For this table we calculated the density, band gap and formation energy of 15 crystals that contain sulfur, using LDA as implemented in CP2K.

| crystal | density (g/cm³) | band gap (eV) | formation energy (eV/atom) |
|---|---|---|---|
| MgCdS2 (P3m1) | 3.55 | 1.71 | -1.05 |
| CoHS2 (Cmcm) | 3.92 | 0.00 | -0.50 |
| MgCdSeS (Pmm2) | 4.11 | 1.44 | -0.94 |
| MgZn3Se2S2 (C2) | 4.35 | 1.79 | -0.92 |
| GaCuS2 (P6_3/mmc) | 4.41 | 0.33 | -0.47 |
| Zn2GaAgS4 (I-42m) | 4.63 | 1.39 | -0.77 |
| Zn5CdS5O (P3m1) | 4.66 | 0.49 | -0.91 |
| Ge2SeS (Pmc2_1) | 5.24 | 0.38 | -0.26 |
| Cd5TeSeS3 (Imm2) | 5.38 | 0.35 | -0.56 |
| Cd4TeSe2S (Cm) | 5.66 | 0.18 | -0.50 |
| PbTe3S (Cm) | 6.83 | 0.00 | -0.06 |
| Zr4SeC2S (P-6m2) | 6.84 | 0.00 | -1.48 |
| Pb2SeS (R-3m) | 8.47 | 0.00 | -0.56 |
| Pb6Te2Se3S (Pm) | 8.67 | 0.17 | -0.47 |
| Hg2SeS (R-3m) | 10.10 | 0.00 | -0.16 |

On the whole, density and band gap move in opposite directions here: a higher density usually comes with a smaller band gap. One exception is Ge2SeS. Its density is higher than that of CoHS2 (5.24 g/cm³ against 3.92 g/cm³), yet its band gap is larger (0.38 eV against 0.00 eV). A further case is Pb6Te2Se3S compared with PbTe3S. Here Pb6Te2Se3S has the higher density, 8.67 g/cm³ against 6.83 g/cm³, and still its band gap (0.17 eV) is larger than that of PbTe3S (0.00 eV). Although MgZn3Se2S2 and GaCuS2 match closely in density, at 4.35 g/cm³ and 4.41 g/cm³, they differ clearly in band gap, at 1.79 eV and 0.33 eV. The mean band gap is 1.65 eV for the 3 crystals that contain magnesium and 0.27 eV for all the others.